Table of ionisation energy and electron affinity for films with (10-11) faces

The following entries cover 6 films with (10-11) faces. Their ionisation energy and electron affinity are calculated values, obtained with PBEsol in GPAW. The geometries were taken from an earlier relaxation with PBE.

| crystal | crystal structure | film | ionisation energy (eV) | electron affinity (eV) |
|---|---|---|---|---|
| In2S3(10-11) | R-3c | 8.2 Å | 6.727 | 5.4 |
| Li2SnN2(10-11) | P-3m1 | 10.1 Å | 3.941 | 2.7 |
| CaAl2Ge2(10-11) | P-3m1 | 6.5 Å | 4.252 | 4.2 |
| BaAg2S2(10-11) | P-3m1 | 13.5 Å | 4.819 | 4.0 |
| BaCd2Sb2(10-11) | P-3m1 | 3.7 Å | 4.059 | 3.4 |
| SrAl2Si2(10-11) | P-3m1 | 6.5 Å | 4.160 | 4.1 |

A larger electron affinity generally goes with a higher ionisation energy in this table, with some exceptions. One exception is CaAl2Ge2(10-11): its electron affinity of 4.2 eV is larger than the 4.0 eV of BaAg2S2(10-11), but its ionisation energy, 4.252 eV, is lower than that of BaAg2S2(10-11), 4.819 eV. Of the crystals listed, In2S3(10-11) has the highest ionisation energy, at 6.727 eV, and Li2SnN2(10-11) the lowest, at 3.941 eV.